## Lattice parameter c and volume per atom for crystals of the NiAs type

This table holds calculated lattice parameter c and volume per atom for 6 crystals of the NiAs type. The method is RPBE, and the program is VASP. Mean atomic mass comes from the formula, not from the calculations.

| crystal | c (Å) | volume per atom (Å³) | mean atomic mass (u) |
|---|---|---|---|
| SiC | 4.767 | 8.6 | 20.0 |
| GaN | 5.139 | 10.2 | 41.9 |
| TiN | 5.161 | 9.8 | 30.9 |
| CrN | 5.165 | 8.3 | 33.0 |
| HfN | 5.470 | 11.9 | 96.2 |
| TaN | 5.948 | 11.1 | 97.5 |

Volume per atom ranges from 8.3 Å³ for CrN to 11.9 Å³ for HfN. Crystals with a larger volume per atom mostly have a higher mean atomic mass as well. Against this tendency, the volume per atom of SiC exceeds that of CrN (8.6 Å³ against 8.3 Å³), while its mean atomic mass is lower: 20.0 u against 33.0 u.